# Crystals of two elements: maximum atomic spin moments

The maximum atomic spin moments in the following table were computed in FLEUR with WC, for 11 crystals of two elements. These values were computed on structures that had already been relaxed with r2SCAN. The mean atomic mass is given by the formula alone, so it is not a calculated result.

| crystal | structure | mean atomic mass (u) | max. spin moment of an atom (μB) |
|---|---|---|---|
| CrB2 | P6/mmm | 24.5 | 1.189 |
| AlCo | P2_13 | 43.0 | 0.000 |
| MnFe | CsCl type | 55.4 | 1.813 |
| Co7Ni | Pmm2 | 58.9 | 1.666 |
| VCu3 | P6_3/mmc | 60.4 | 1.322 |
| Co5Pd | P-3m1 | 66.8 | 1.794 |
| FeTe | NiAs type | 91.7 | 2.307 |
| Ni3Pt | Cu3Au type | 92.8 | 0.709 |
| Co3Pt | Cu3Au type | 93.0 | 1.808 |
| MnIn2 | P4/mmm | 94.9 | 2.971 |
| FePt | CsCl type | 125.5 | 3.009 |

FePt has the largest maximum atomic spin moment in the table, 3.009 μB, and AlCo the smallest, 0.000 μB. On the whole, the mean atomic mass tends to be higher where the maximum atomic spin moment is larger.

Compare MnFe and Ni3Pt: the maximum atomic spin moment is larger for MnFe (1.813 μB, against 0.709 μB), but the mean atomic mass is lower (55.4 u, against 92.8 u). On average, the maximum atomic spin moment is 2.376 μB for the 3 crystals that contain iron and 1.432 μB for the remaining ones.